Computed Poisson's ratio, longitudinal speed of sound and lattice parameter a of crystals of space group Fm-3m that contain oxygen

Using SevenNet with SevenNet-0, we computed the Poisson's ratio, longitudinal speed of sound and lattice parameter a of 10 crystals of space group Fm-3m that contain oxygen. The results are listed in the table.

| crystal | Poisson's ratio | longitudinal speed of sound (km/s) | a (Å) |
|---|---|---|---|
| Ca2MgSO6 | 0.298 | 8.360 | 7.47 |
| CaSb2O6 | 0.241 | 7.610 | 7.88 |
| Sr2TiNbO6 | 0.293 | 7.076 | 8.04 |
| K2NbSbO6 | 0.226 | 7.670 | 8.09 |
| SrHf2PbO6 | 0.274 | 5.727 | 8.30 |
| Ba2ZrRuO6 | 0.307 | 6.190 | 8.30 |
| Ba2LaPO6 | 0.321 | 5.905 | 8.31 |
| Ba2LaAsO6 | 0.307 | 5.708 | 8.49 |
| Ba2CeRuO6 | 0.326 | 5.411 | 8.51 |
| Ca6Ge2SO | 0.279 | 5.141 | 9.98 |

When the crystals were compared, those with a higher longitudinal speed of sound mostly had a smaller lattice parameter a. K2NbSbO6 and CaSb2O6 went against this. With 7.670 km/s, K2NbSbO6 had a higher longitudinal speed of sound than CaSb2O6, which had 7.610 km/s. Even so, the lattice parameter a of K2NbSbO6, 8.09 Å, was larger than that of CaSb2O6, 7.88 Å. The largest lattice parameter a in the table was found for Ca6Ge2SO, at 9.98 Å, while the smallest lattice parameter a was that of Ca2MgSO6, at 7.47 Å.

It should be kept in mind that calculations of this kind cannot tell whether every one of these crystals can be made. Some have only been proposed on paper.